# Calculated maximum gap near the Fermi level and maximum atomic spin moment for a set of point defects in crystals that contain silicon

Using LDA within GPAW, we calculated the maximum gap near the Fermi level and maximum atomic spin moment of 8 point defects in crystals that contain silicon. The results are collected in the table. The geometries used here were obtained from an earlier relaxation with PBE.

```json
[
  {"crystal": "Si", "crystal structure": "I-43m", "defect": "Ga-doped, cell of 46 atoms", "max. gap near the Fermi level (eV)": 1.1, "max. spin moment of an atom (μB)": 0.06},
  {"crystal": "SiGeO4", "crystal structure": "Cc", "defect": "25% Al", "max. gap near the Fermi level (eV)": 3.9, "max. spin moment of an atom (μB)": 0.13},
  {"crystal": "SiO2", "crystal structure": "P3_221", "defect": "16.7% Al", "max. gap near the Fermi level (eV)": 5.1, "max. spin moment of an atom (μB)": 0.14},
  {"crystal": "Si5GeN8", "crystal structure": "I-4", "defect": "Si vacancy (site 1 of 2), cell of 27 atoms", "max. gap near the Fermi level (eV)": 3.0, "max. spin moment of an atom (μB)": 0.25},
  {"crystal": "Si3Ge3N8", "crystal structure": "R3", "defect": "Si vacancy, cell of 27 atoms", "max. gap near the Fermi level (eV)": 2.0, "max. spin moment of an atom (μB)": 0.26},
  {"crystal": "Si2GeO6", "crystal structure": "C2", "defect": "16.7% N", "max. gap near the Fermi level (eV)": 3.2, "max. spin moment of an atom (μB)": 0.30},
  {"crystal": "ZrHfSi2O8", "crystal structure": "I-4m2", "defect": "Si vacancy (site 2 of 2), cell of 35 atoms", "max. gap near the Fermi level (eV)": 3.7, "max. spin moment of an atom (μB)": 0.50},
  {"crystal": "Hf2SiGeO8", "crystal structure": "I-4", "defect": "Ta-doped, cell of 24 atoms", "max. gap near the Fermi level (eV)": 3.3, "max. spin moment of an atom (μB)": 0.66}
]
```

The largest maximum atomic spin moment in the table, 0.66 μB, belongs to Ta-doped Hf2SiGeO8, and the smallest, 0.06 μB, to Ga-doped Si. A comparison of the maximum atomic spin moment with the maximum gap near the Fermi level yields no discernible pattern across this set.